Point defects in crystals that contain zirconium and their calculated maximum shift of a host atom, maximum gap near the Fermi level, defect formation energy and outward shift of the neighbours

Calculated values of the maximum shift of a host atom, maximum gap near the Fermi level, defect formation energy and outward shift of the neighbours are reported for 8 point defects in crystals that contain zirconium. VASP was used throughout, with PBE as the method.

| crystal | crystal structure | defect | max. shift of a host atom (Å) | max. gap near the Fermi level (eV) | defect formation energy (eV) | mean outward shift of neighbours (Å) |
|---|---|---|---|---|---|---|
| Zr2HfSiO8 | I-4 | O vacancy (4-fold site), cell of 23 atoms | 0.2 | 2.1 | 5.65 | -0.2 |
| Li2ZrMoO6 | R3 | Zr-on-Mo antisite, cell of 40 atoms | 0.2 | 2.7 | 0.67 | 0.2 |
| ZrHf3O8 | Pmm2 | Hf vacancy (site 1 of 2), cell of 23 atoms | 0.4 | 3.5 | 16.06 | 0.2 |
| ZrHfTi2O8 | Pm | Zr-on-Ti antisite (site 1 of 2), cell of 24 atoms | 0.5 | 3.5 | -0.69 | 0.1 |
| Zr2Co2SbP | R3m | Co vacancy (next to 1 P, 3 Sb and 4 Zr), cell of 23 atoms | 0.2 | 0.8 | 1.50 | 0.0 |
| BaZrO3 | I4/mcm | O vacancy (site 1 of 2), cell of 29 atoms | 0.0 | 2.2 | 6.37 | 0.0 |
| ZrTi2Pb3O9 | Pmm2 | Pb vacancy (site 2 of 2), cell of 29 atoms | 0.6 | 1.7 | 3.75 | 0.2 |
| ZrHfPtS6 | – | S-on-Pt antisite, sheet, cell of 36 atoms | 0.2 | 1.4 | 2.13 | 0.1 |

Of all entries, the Hf vacancy in ZrHf3O8 shows the highest defect formation energy (16.06 eV) and the Zr-on-Ti antisite in ZrHfTi2O8 the lowest (-0.69 eV). The defect formation energy does not vary in any systematic way with the maximum shift of a host atom for these crystals. The defects are considered in the neutral state, with energies given for exchange of atoms with the pure elements.